Calculated volume per atom and effective hole mass of crystals of three elements

We start from a table of 15 crystals of three elements. For each one it gives the volume per atom and effective hole mass, as calculated with r2SCAN+D3(BJ)-ATM in the unnamed plane-wave code.

| crystal | structure | volume per atom (Å³) | hole mass (mₑ) |
|---|---|---|---|
| Ag8S3O | F-43m | 23.69 | 0.59 |
| Zr2SO3 | Pmn2_1 | 11.97 | 1.25 |
| InHO | Fddd | 11.81 | 0.66 |
| H6SeC8 | P2_1 | 10.91 | 3.72 |
| GaInS2 | R3m | 23.97 | 0.42 |
| MgCdSe2 | P-4m2 | 27.17 | 0.42 |
| GaAlSb2 | P3m1 | 28.80 | 0.14 |
| MgCdO2 | I-42d | 13.72 | 1.03 |
| MgGeN2 | I-42d | 11.64 | 0.59 |
| LiAg3O2 | R-3m | 15.98 | 0.58 |
| GaInTe2 | P6_3mc | 33.41 | 0.20 |
| Na3AuI4 | R-3m | 31.36 | 0.97 |
| ZrTi3O8 | Cmmm | 10.94 | 2.31 |
| Y2CdS4 | spinel | 25.13 | 0.56 |
| GeBiTe3 | P-31m | 34.44 | 0.46 |

On the whole, the volume per atom decreases as the effective hole mass increases. Not every pair follows this. Although Na3AuI4 has a larger effective hole mass than GaInS2 (0.97 mₑ against 0.42 mₑ), its volume per atom is larger (31.36 Å³ against 23.97 Å³).

Another exception is found when we compare MgCdO2 with MgGeN2. The effective hole mass of MgCdO2 is larger, 1.03 mₑ against 0.59 mₑ, but its volume per atom is larger: 13.72 Å³ for MgCdO2 and 11.64 Å³ for MgGeN2. Looking down the volume per atom column, the largest value belongs to GeBiTe3 (34.44 Å³) and the smallest to H6SeC8 (10.91 Å³).